Calculated density of states near the Fermi level and Fermi velocity of crystals that contain niobium

The table lists the density of states near the Fermi level and Fermi velocity of 15 crystals that contain niobium, calculated with PBE in Elk. Before these calculations, the structures were relaxed with PBEsol.

| crystal | structure | DOS within 0.2 eV of the Fermi level (states/eV per atom) | mean Fermi velocity (×10⁵ m/s) |
|---|---|---|---|
| NbAl2Ir | P4/mmm | 0.560 | 4.8 |
| NbCuPtRu | P4mm | 0.326 | 3.5 |
| TiNbCN | R3m | 0.337 | 6.5 |
| ScNb3 | P2/m | 1.326 | 3.1 |
| NbAs | WC type | 0.195 | 3.3 |
| TaNbW2 | Pmmm | 0.679 | 6.6 |
| NbMoN2 | P-3m1 | 0.383 | 6.2 |
| NbMo | P2_1/m | 0.623 | 6.5 |
| NbMo | Cmmm | 0.612 | 7.8 |
| TaNb | P2_1/m | 1.340 | 4.3 |
| NbW | Cmmm | 0.609 | 7.7 |
| NbPtIrRu | P4mm | 0.731 | 4.0 |
| HfNbN2 | P-6m2 | 0.338 | 4.7 |
| TaNbC2 | P-3m1 | 0.452 | 4.2 |
| NbRu | R-3m | 1.234 | 4.4 |

The Fermi velocity ranges from 3.1 ×10⁵ m/s for ScNb3 to 7.8 ×10⁵ m/s for NbMo (Cmmm). For these crystals, the Fermi velocity gives no clear indication of the density of states near the Fermi level.